This brief covers 12 films with (110) faces. For each, it gives electron affinity and band gap. The values come from r2SCAN+D3(BJ) calculations run in VASP 6.6.1. Before these calculations, each structure was relaxed with PBEsol.

```
crystal,crystal structure,film,electron affinity (eV),band gap (eV)
CaGeN2(110),I-42d,7.7 Å,2.3,2.389
InAs(110),zinc blende,12.9 Å,4.2,0.911
BP(110),zinc blende,16.0 Å,5.0,0.632
AlAs(110),–,"14 Å, As at the surface",4.5,1.153
GaCuSe2(110),I-42d,7.9 Å,3.9,1.397
InN(110),zinc blende,7.1 Å,4.6,0.821
HgSe(110),zinc blende,8.8 Å,4.7,0.794
CuI(110),zinc blende,10.6 Å,2.8,2.046
CdCN2(110),I-42d,3.4 Å,2.7,2.882
In2BiP(110),–,"8 Å, Bi at the surface",3.4,0.335
AlP(110),zinc blende,7.7 Å,4.3,1.732
MgS(110),rock salt,9.2 Å,3.1,2.015
```

Sorting by electron affinity roughly reverses the order by band gap. The crystals with a larger electron affinity mostly show a smaller band gap. The trend fails for AlAs(110) and In2BiP(110). By electron affinity, AlAs(110) is ahead: 4.5 eV against 3.4 eV. By band gap, the result is larger for AlAs(110): 1.153 eV against 0.335 eV. Mean electron affinity: 3.2 eV for the 3 crystals that contain nitrogen, 4.0 eV for all others. BP(110) has the largest electron affinity in the table: 5.0 eV. CaGeN2(110) has the smallest: 2.3 eV.